Calculated elastic constant C33, volume per atom, band gap and density for crystals that contain tin

This table collects calculated elastic constant C33, volume per atom, band gap and density for 11 crystals that contain tin, obtained with r2SCAN in the unnamed code.

```
crystal    structure  C33 (GPa)  volume per atom (Å³)  band gap (eV)  density (g/cm³)
Cu2ZnSnS4      I-42m     103.41                 19.81           0.33            4.604
SiSn            R-3m     128.99                 27.11           0.00            4.496
Si2GeSn         P31m     170.77                 24.08           0.46            4.267
Hf3Sn3N8         P-6     265.50                 16.78           1.58            7.092
MgZnSn2O6         R3     236.54                 11.35           2.73            6.192
SnN3            R-3m     215.01                 10.90           0.00            6.120
Si4GeSn         P3m1     173.10                 22.80           0.34            3.686
ZnCdSn2O4     P4/mmm     185.78                 13.99           0.00            7.110
Cu2AuSn         P3m1     122.87                 16.80           0.00           10.939
PdSnBr6          R-3      55.06                 28.88           0.00            5.063
Si2Ge3Sn       I-4m2     126.29                 23.58           0.44            4.611
```

The elastic constant C33 of Hf3Sn3N8, 265.50 GPa, is the highest value in the table, and that of PdSnBr6, 55.06 GPa, is the lowest. The volume per atom and the elastic constant C33 tend to move in opposite directions: a larger volume per atom usually goes with a lower elastic constant C33.

Compared with Cu2ZnSnS4, SiSn has a larger volume per atom (27.11 Å³ against 19.81 Å³) but a higher elastic constant C33 (128.99 GPa against 103.41 GPa), which runs against the trend. The volume per atom is almost equal for Hf3Sn3N8 and Cu2AuSn, at 16.78 Å³ and 16.80 Å³, while the elastic constant C33 differs clearly, at 265.50 GPa and 122.87 GPa.